Below are the calculated electron affinity, band gap and ionisation energy of 14 films with (110) faces that contain nitrogen. All values come from HSE06@PBE calculations in GPAW. Before these calculations, all structures had been relaxed with PBEsol.

```
crystal          crystal structure                     film  electron affinity (eV)  band gap (eV)  ionisation energy (eV)
Si4PN3O2(110)                    –    9 Å, P at the surface                     3.5           2.92                    6.41
MgSiN2(110)                  I-42d                    6.5 Å                     2.5           3.65                    6.16
InAlN2(110)                 P4/mmm                    4.4 Å                     3.4           1.11                    4.46
AlN(110)               zinc blende                   13.9 Å                     2.6           4.00                    6.58
GaAlN2(110)                 P4/mmm                    4.1 Å                     3.0           2.12                    5.16
HfNF(110)             half-Heusler                    9.1 Å                     1.5           4.27                    5.77
CaGeN2(110)                  I-42d                    5.7 Å                     2.3           2.89                    5.20
InN(110)                         –  11 Å, In at the surface                     5.0           0.88                    5.93
Mg2HgSi3N6(110)                  –  10 Å, Hg at the surface                     3.1           3.36                    6.46
LiZnN(110)            half-Heusler                   10.3 Å                     2.9           1.69                    4.63
YAl2N3(110)                 Cmc2_1                   15.0 Å                     1.4           3.17                    4.57
NaSi2N3(110)                Cmc2_1                    9.5 Å                     1.1           4.29                    5.37
Si2N2O(110)                 Cmc2_1                   18.8 Å                     2.4           5.29                    7.71
Ga2InN3(110)                Cmc2_1                    9.9 Å                     4.1           2.12                    6.24
```

In general, the band gap is smaller where the electron affinity is larger. Si4PN3O2(110) does not follow this tendency: its electron affinity is larger than that of LiZnN(110) (3.5 eV compared with 2.9 eV), yet its band gap is larger (2.92 eV compared with 1.69 eV).

In this set, InN(110) has the smallest band gap, 0.88 eV, and Si2N2O(110) the largest, 5.29 eV. The 3 crystals that contain indium have a mean band gap of 1.37 eV. For the others, the mean is 3.42 eV.